**On the bulk modulus and transverse speed of sound of crystals that contain gadolinium**

We calculated the bulk modulus and transverse speed of sound of 12 crystals that contain gadolinium with MACE-MPA-0 in MACE. The table reports the results. The mean atomic mass is not a result of the calculations. It follows directly from the formula.

```json
[
  {"crystal": "KGdCo2O6", "structure": "P4/mmm", "bulk modulus (GPa)": 144.6, "transverse speed of sound (km/s)": 3.25, "mean atomic mass (u)": 41.02},
  {"crystal": "GdTiO3", "structure": "cubic perovskite", "bulk modulus (GPa)": 210.1, "transverse speed of sound (km/s)": 3.20, "mean atomic mass (u)": 50.62},
  {"crystal": "GdYH2O4", "structure": "Pm", "bulk modulus (GPa)": 111.8, "transverse speed of sound (km/s)": 3.15, "mean atomic mass (u)": 39.02},
  {"crystal": "Gd2AlGaO6", "structure": "R3", "bulk modulus (GPa)": 158.3, "transverse speed of sound (km/s)": 2.89, "mean atomic mass (u)": 50.72},
  {"crystal": "LaGdSi4", "structure": "I-4m2", "bulk modulus (GPa)": 86.1, "transverse speed of sound (km/s)": 2.75, "mean atomic mass (u)": 68.08},
  {"crystal": "GdCoNi4", "structure": "Cmmm", "bulk modulus (GPa)": 149.4, "transverse speed of sound (km/s)": 2.74, "mean atomic mass (u)": 75.16},
  {"crystal": "GdCo4Ni", "structure": "Cmmm", "bulk modulus (GPa)": 154.9, "transverse speed of sound (km/s)": 2.61, "mean atomic mass (u)": 75.28},
  {"crystal": "GdV2BiO8", "structure": "I-4m2", "bulk modulus (GPa)": 109.3, "transverse speed of sound (km/s)": 2.49, "mean atomic mass (u)": 49.68},
  {"crystal": "GdNiBi", "structure": "half-Heusler", "bulk modulus (GPa)": 93.3, "transverse speed of sound (km/s)": 2.17, "mean atomic mass (u)": 141.64},
  {"crystal": "NaGdGa6", "structure": "P4/mmm", "bulk modulus (GPa)": 45.6, "transverse speed of sound (km/s)": 2.00, "mean atomic mass (u)": 74.82},
  {"crystal": "Gd4BiSbO4", "structure": "Pmmn", "bulk modulus (GPa)": 74.0, "transverse speed of sound (km/s)": 1.99, "mean atomic mass (u)": 102.37},
  {"crystal": "GdZnTl", "structure": "P6_3/mmc", "bulk modulus (GPa)": 56.2, "transverse speed of sound (km/s)": 1.96, "mean atomic mass (u)": 142.34}
]
```

At 210.1 GPa, the bulk modulus of GdTiO3 is the highest in the table. At the other end stands NaGdGa6, with 45.6 GPa. On the whole, the crystals with the higher transverse speed of sound are also those with the higher bulk modulus. One exception is KGdCo2O6. Its transverse speed of sound of 3.25 km/s exceeds the 2.89 km/s of Gd2AlGaO6, but its bulk modulus (144.6 GPa) is lower than that of Gd2AlGaO6 (158.3 GPa). A calculation of this kind does not prove that a crystal can be made. Some of the crystals here exist only on paper.